## Band gap, mean nearest-neighbour distance and Debye temperature of crystals that contain caesium

Listed here are 7 crystals that contain caesium together with their band gap, mean nearest-neighbour distance and Debye temperature. The calculations used rev-vdW-DF2 as implemented in CP2K.

| crystal | structure | band gap (eV) | mean nearest-neighbour distance (Å) | elastic Debye temperature (K) |
|---|---|---|---|---|
| CsSrBrCl2 | P4mm | 4.5 | 3.059 | 167.6 |
| CsRbNaScF6 | P4/nmm | 7.0 | 2.272 | 327.0 |
| CsCdBr3 | cubic perovskite | 0.6 | 3.009 | 177.6 |
| CsF | rock salt | 5.2 | 3.023 | 176.9 |
| CsSrBr2Cl | Pm | 4.2 | 3.103 | 159.2 |
| CsSr4 | R-3m | 0.0 | 4.276 | 115.7 |
| CsRbCd2Br6 | Fm-3m | 0.6 | 3.000 | 178.2 |

Of all entries, CsRbNaScF6 has the highest Debye temperature (327.0 K) and CsSr4 the lowest (115.7 K). The order by mean nearest-neighbour distance is the order by Debye temperature turned around, without exception.